# Crystals of two elements, c-axis Drude plasma energy and basal-plane product of resistivity and mean free path

For 9 crystals of two elements I ran PBEsol calculations in SIESTA 5.4.2 to get the c-axis Drude plasma energy and basal-plane product of resistivity and mean free path. The values are in the table. The mean atomic mass is not a result of the calculations. It follows from the formula.

| crystal | c-axis Drude plasma energy (eV) | mean atomic mass (u) | basal-plane product of resistivity and mean free path (×10⁻¹⁶ Ω m²) |
|---|---|---|---|
| TiAu (P4/nmm) | 2.96 | 122 | 11.1 |
| TaAs (WC type) | 2.31 | 128 | 80.1 |
| LaC2 (I4/mmm) | 6.56 | 54 | 13.8 |
| CaPb (P4/mmm) | 3.59 | 124 | 11.0 |
| ScC2 (P6/mmm) | 8.01 | 23 | 8.1 |
| AgAu (P4/mmm) | 8.44 | 152 | 8.8 |
| SiSn (I-4m2) | 9.26 | 73 | 7.5 |
| AsTe2 (CdI2 type) | 10.28 | 110 | 7.7 |
| Li2F (CdI2 type) | 1.34 | 11 | 14.0 |

The basal-plane product of resistivity and mean free path runs from 7.5 ×10⁻¹⁶ Ω m² for SiSn up to 80.1 ×10⁻¹⁶ Ω m² for TaAs. I see a tendency for the c-axis Drude plasma energy to be lower where the basal-plane product of resistivity and mean free path is larger. Compare TaAs and Li2F. The basal-plane product of resistivity and mean free path of TaAs is larger (80.1 ×10⁻¹⁶ Ω m² against 14.0 ×10⁻¹⁶ Ω m²), and still its c-axis Drude plasma energy is higher (2.31 eV against 1.34 eV). The basal-plane product of resistivity and mean free path hardly separates LaC2 from Li2F (13.8 ×10⁻¹⁶ Ω m² against 14.0 ×10⁻¹⁶ Ω m²), while the c-axis Drude plasma energy does: 6.56 eV against 1.34 eV.